## Comparison of point defects in crystals that contain lead by calculated maximum shift of a host atom, density of states near the Fermi level and defect formation energy

Listed below are the maximum shift of a host atom, density of states near the Fermi level and defect formation energy of 8 point defects in crystals that contain lead, as calculated with PBEsol in the unnamed plane-wave code.

| crystal | crystal structure | defect | max. shift of a host atom (Å) | DOS within 0.4 eV of the Fermi level (states/eV per atom) | defect formation energy (eV) |
|---|---|---|---|---|---|
| CaRuPb2O6 | R-3 | Ca-on-Pb antisite, cell of 30 atoms | 0.12 | 0.36 | -3.77 |
| Ba2ScPbO6 | Fm-3m | Sc-on-Ba antisite, cell of 30 atoms | 0.99 | 0.72 | -2.03 |
| GePb4C3 | P-4m2 | C-on-Pb antisite (next to 2 C), cell of 32 atoms | 0.66 | 0.21 | -1.44 |
| Ti4HgPbC2 | P-6m2 | Hg-on-Pb antisite, cell of 32 atoms | 0.03 | 0.51 | -0.39 |
| Ge7Pb | Pmm2 | Li interstitial, cell of 33 atoms | 0.10 | 0.15 | -0.14 |
| Si5Ge5Pb2 | P3m1 | H interstitial, cell of 37 atoms | 0.57 | 0.15 | 0.73 |
| Ge11Pb | P3m1 | Ge vacancy (site 5 of 11), cell of 47 atoms | 0.54 | 0.18 | 2.11 |
| Ag5Pb2O6 | P-31m | Ag-on-Pb antisite, cell of 26 atoms | 0.33 | 0.20 | 2.87 |

An inverse relation between defect formation energy and density of states near the Fermi level is seen: the crystals with a higher defect formation energy mostly show a lower density of states near the Fermi level. An exception to this tendency is provided by the Ag-on-Pb antisite in Ag5Pb2O6 and the Li interstitial in Ge7Pb: the Ag-on-Pb antisite in Ag5Pb2O6 has the higher defect formation energy of the two (2.87 eV against -0.14 eV), yet its density of states near the Fermi level (0.20 states/eV per atom) is higher than that of the Li interstitial in Ge7Pb (0.15 states/eV per atom). Only neutral defects are considered, with energies referred to the pure elements as the source and sink of atoms.